# The lattice parameter a and density of crystals of the CdI2 type as calculated

Using SevenNet 0.13.0 with SevenNet-0+D3(BJ), the lattice parameter a and density were calculated for 7 crystals of the CdI2 type, and the table below presents them side by side. Mean atomic mass is included for comparison, but it comes from the formula and not from the calculations.

```
crystal,a (Å),density (g/cm³),mean atomic mass (u)
PtS2,3.537,8.231,86.4
HfS2,3.603,6.266,80.9
SiSe2,3.463,4.717,62.0
SnS2,3.667,4.465,60.9
MgBr2,3.825,3.797,61.4
CaBr2,4.224,3.446,66.6
SiS2,3.268,2.792,30.7
```

CaBr2 stands out with a lattice parameter a of 4.224 Å, the largest in the table, while the lattice parameter a of SiS2, at 3.268 Å, is the smallest. For this set of crystals, the lattice parameter a and the mean atomic mass vary largely independently of one another. The 4 crystals that contain sulfur have a mean lattice parameter a of 3.519 Å, compared with 3.837 Å for the remaining ones.